# Calculated shear modulus, formation energy, lattice parameter a and minimum optical phonon frequency of crystals of space group Pmn2_1 that contain boron

For 9 crystals of space group Pmn2_1 that contain boron, the table gives the shear modulus, formation energy, lattice parameter a and minimum optical phonon frequency as calculated with PET-OMat-S. The calculations were run in UPET 0.3.1.

\begin{tabular}{lrrrr}
\hline
crystal & shear modulus (GPa) & formation energy (eV/atom) & a (Å) & min. optical phonon at Γ (cm⁻¹) \\
\hline
TiFeB2 & 167.2 & -0.6302 & 3.012 & 230 \\
ScTaB2 & 160.9 & -0.6467 & 3.141 & 146 \\
MnCoB2 & 149.0 & -0.4228 & 3.012 & 201 \\
CoNiB2 & 121.8 & -0.3121 & 3.028 & 186 \\
CaMgB8 & 120.9 & -0.1806 & 4.393 & 124 \\
CoPdB2 & 81.8 & -0.1534 & 3.097 & 132 \\
CrFeBAs & 48.0 & 0.0779 & 3.028 & 120 \\
NdCoB2 & 46.6 & -0.2185 & 3.104 & 34 \\
CdGeB2C & 43.5 & 0.5255 & 2.855 & 20 \\
\hline
\end{tabular}

Across most of the table, the crystals with a higher formation energy are the ones with a lower shear modulus. This does not hold for CoPdB2 and NdCoB2. Although CoPdB2 has the higher formation energy of the two (-0.1534 eV/atom against -0.2185 eV/atom), its shear modulus is higher, at 81.8 GPa against 46.6 GPa. Of the crystals in the table, CdGeB2C has the highest formation energy, at 0.5255 eV/atom, and ScTaB2 has the lowest, at -0.6467 eV/atom.